Exercise: formation energy, bulk modulus and density across crystals that contain actinium

Using the unnamed code with r2SCAN, formation energy, bulk modulus and density were computed for 7 crystals that contain actinium, and these values make up the table below.

```
crystal             formation energy (eV/atom)  bulk modulus (GPa)  density (g/cm³)
AcLa3 (Cu3Au type)                      0.0147                22.7              6.8
Ac3La (Cu3Au type)                      0.0146                21.8              7.8
AcLa7 (Fm-3m)                           0.0057                23.0              6.6
Ac2ZnHg (Heusler)                      −0.3971                46.8              9.5
Ac2ZnPb (Heusler)                      −0.4410                44.6              9.1
Ac2ZnGe (Heusler)                      −0.4625                49.6              8.3
Ac2ZnSn (Heusler)                      −0.4923                46.8              8.2
```

The bulk modulus ranges from 21.8 GPa for Ac3La up to 49.6 GPa for Ac2ZnGe. Formation energy and bulk modulus tend to move in opposite directions here, a higher formation energy mostly coming with a lower bulk modulus. AcLa3 runs against this trend. Its formation energy is higher than that of Ac3La (0.0147 eV/atom against 0.0146 eV/atom), yet its bulk modulus is higher (22.7 GPa against 21.8 GPa).